**Calculated net spin moment per atom outside the frozen 4f shells, volume per atom and formation energy of crystals that contain manganese**

Below are the net spin moment per atom outside the frozen 4f shells, volume per atom and formation energy of 8 crystals that contain manganese. None of these numbers comes from experiment. They were all calculated in VASP at the PBE level.

| crystal | structure | net moment per atom, without frozen 4f (μB) | volume per atom (Å³) | formation energy (eV/atom) |
|---|---|---|---|---|
| PrMnB3C | Pbam | 0.00 | 10.07 | −0.259 |
| NdMn2BP | Cmcm | 0.53 | 14.43 | −0.507 |
| PrMn9In2 | P4/mbm | 0.20 | 15.37 | 0.092 |
| Ho2Mn3Pd3 | P6_3/mmc | 1.33 | 17.41 | −0.265 |
| Pr2MnPd7P3 | I-4m2 | 0.35 | 17.64 | −0.839 |
| TbMnGe | Pnma | 0.00 | 19.52 | −0.523 |
| Dy4Mn2Ga5 | P2/m | 0.00 | 20.97 | −0.350 |
| Pr12Mn5Bi | Immm | 0.55 | 29.21 | 0.062 |

Now compare formation energy and net spin moment per atom outside the frozen 4f shells. In this table there is no clear relation between them.

Some of these crystals exist only on paper. Calculations like these do not settle whether they can be made.